Crystals of space group Pmm2 that contain oxygen: calculated band gap on the k-point mesh and volume per atom

Using VASP with PBE+U, we calculated the band gap on the k-point mesh and volume per atom of 9 crystals of space group Pmm2 that contain oxygen, and the results are collected in the table. A gap below 0.1 eV counts as zero. Values of mean atomic mass follow from the formula alone.

| crystal | gap on the k-point mesh (eV) | volume per atom (Å³) | mean atomic mass (u) |
|---|---|---|---|
| Zn3Cr8FeO16 | 2.36 | 10.93 | 33.00 |
| ZnFe8Ni3O16 | 2.16 | 11.08 | 33.72 |
| Fe9Ni3O16 | 1.69 | 11.14 | 33.38 |
| Mn3Fe9O16 | 1.66 | 11.51 | 32.98 |
| BaFe7O9 | 0.00 | 12.12 | 39.54 |
| Sr2LuNi3O7 | 0.00 | 12.77 | 49.10 |
| Mg5ZrCr4O15 | 0.74 | 12.85 | 26.43 |
| Ca2NdFe3O7 | 0.00 | 13.52 | 38.76 |
| Sr2LaNi3O7 | 0.00 | 13.64 | 46.32 |

As a rule, though not always, the entries with a larger volume per atom show a smaller band gap on the k-point mesh. For Mg5ZrCr4O15 (volume per atom 12.85 Å³, band gap on the k-point mesh 0.74 eV) and BaFe7O9 (volume per atom 12.12 Å³, band gap on the k-point mesh 0.00 eV), the tendency fails: the larger volume per atom belongs to Mg5ZrCr4O15, yet its band gap on the k-point mesh is larger. Averaged over the 6 crystals that contain iron, the volume per atom is 11.72 Å³. For the rest, it is 13.09 Å³.